The following table contains calculated shear modulus and longitudinal speed of sound for 7 crystals of two elements. The calculations used RPBE as implemented in the unnamed code.

```
crystal,shear modulus (GPa),longitudinal speed of sound (km/s)
GaAs (zinc blende),39,4.6
BAs (zinc blende),123,7.6
ZrO2 (I4_1/amd),40,6.9
SiGe (zinc blende),55,6.2
InAs (zinc blende),24,3.8
ZrO2 (Pca2_1),82,6.6
AlAs (zinc blende),40,5.7
```

BAs has the highest longitudinal speed of sound in the table, 7.6 km/s. The lowest value, 3.8 km/s, belongs to InAs. The table shows a tendency for the shear modulus to rise with the longitudinal speed of sound.

Although ZrO2 (I4_1/amd) has a higher longitudinal speed of sound than SiGe (6.9 km/s and 6.2 km/s), its shear modulus of 40 GPa is lower than the 55 GPa of SiGe. Averaged over the 4 crystals that contain arsenic, the longitudinal speed of sound is 5.4 km/s. Over the other crystals it is 6.6 km/s. Along BAs 7.6 km/s, AlAs 5.7 km/s, GaAs 4.6 km/s, InAs 3.8 km/s, one element descends its group, and each step lowers the longitudinal speed of sound.